All values of maximum atomic spin moment, gap between filled and empty levels, distance to the site's neighbours and change in volume per atom in the table refer to 8 zinc-doped crystals and were computed with the unnamed code at the HSE06 level.

| crystal | crystal structure | defect | max. spin moment of an atom (μB) | gap between filled and empty levels (eV) | mean distance to neighbours (Å) | change in volume (%) |
|---|---|---|---|---|---|---|
| NbInO4 | P2/c | Zn-doped, cell of 24 atoms | 0.4 | 0.3 | 2.13 | −0.73 |
| In2Si2O7 | C2/m | Zn-doped, cell of 33 atoms | 0.3 | 1.2 | 2.15 | −0.62 |
| Ga2TeSe2 | I4_1md | Zn-doped, cell of 40 atoms | 0.4 | 0.3 | 2.53 | 0.58 |
| YGaO3 | Pnma | Zn-doped, cell of 40 atoms | 0.2 | 0.8 | 2.04 | 0.58 |
| MgAl2O4 | Cmcm | Zn-doped, cell of 70 atoms | 0.6 | 1.3 | 2.05 | 0.92 |
| LiTaO3 | R3c | Zn-doped, cell of 40 atoms | 0.8 | 2.2 | 2.07 | 0.99 |
| SiO2 | P4_12_12 | Zn-doped, cell of 24 atoms | 0.4 | 0.7 | 1.89 | 1.23 |
| SiN2 | Pa-3 | Zn-doped, cell of 48 atoms | 0.2 | 0.8 | 2.00 | 1.46 |

Among the crystals in the table, Zn-doped Ga2TeSe2 has the largest distance to the site's neighbours (2.53 Å), whereas Zn-doped SiO2 has the smallest (1.89 Å). In general, a larger change in volume per atom goes along with a smaller distance to the site's neighbours in this set.

For Zn-doped Ga2TeSe2 and Zn-doped NbInO4 the tendency does not hold. With 0.58 %, the change in volume per atom of Zn-doped Ga2TeSe2 is larger than the −0.73 % of Zn-doped NbInO4, yet its distance to the site's neighbours, 2.53 Å, is larger than 2.13 Å. Another case of this kind is Zn-doped LiTaO3, whose change in volume per atom of 0.99 % exceeds the 0.58 % of Zn-doped YGaO3, yet whose distance to the site's neighbours of 2.07 Å is larger than the corresponding 2.04 Å.